Mean nearest-neighbour distance and density for a set of crystals that contain tellurium

The 13 crystals that contain tellurium in the table are listed with their mean nearest-neighbour distance and density. These were obtained from calculations with LDA in Quantum ESPRESSO. Mean atomic masses are obtained from the formulas, independently of any calculation.

| crystal | mean nearest-neighbour distance (Å) | mean atomic mass (u) | density (g/cm³) |
|---|---|---|---|
| WTeS (R3m) | 2.506 | 114 | 9.5 |
| YTlTe2 (R-3m) | 3.108 | 137 | 7.2 |
| HgTe (NiAs type) | 2.995 | 164 | 10.2 |
| Sc2Te3 (R-3m) | 2.826 | 95 | 5.7 |
| PtTe (P4_2/mmc) | 2.588 | 161 | 10.4 |
| CsSc3Au2Te6 (C2/m) | 2.859 | 119 | 6.9 |
| NaLiZn3Te4 (F-43m) | 2.635 | 82 | 5.1 |
| In4TeSeS2 (P3m1) | 2.610 | 91 | 5.5 |
| Pd2PtTe6 (R-3) | 2.689 | 130 | 9.2 |
| SrSnTe2 (P4/mmm) | 3.193 | 115 | 5.8 |
| GaAgTe2 (I-42d) | 2.639 | 108 | 6.2 |
| Zr6FeTeS (P-6) | 2.645 | 85 | 7.6 |
| GeTe (rock salt) | 2.929 | 100 | 6.6 |

The density ranges from 5.1 g/cm³ for NaLiZn3Te4 to 10.4 g/cm³ for PtTe. The density and the mean atomic mass tend to rise together. An exception: Zr6FeTeS, with a higher density than SrSnTe2 (7.6 g/cm³ against 5.8 g/cm³), has a mean atomic mass of 85 u, which is lower than the 115 u of SrSnTe2. SrSnTe2 has heavier atoms than Zr6FeTeS and is nevertheless less dense. Its atoms take up more room, 32.8 Å³ per atom compared with 18.6 Å³, and since density is mean atomic mass over volume per atom, this is what makes SrSnTe2 the less dense crystal.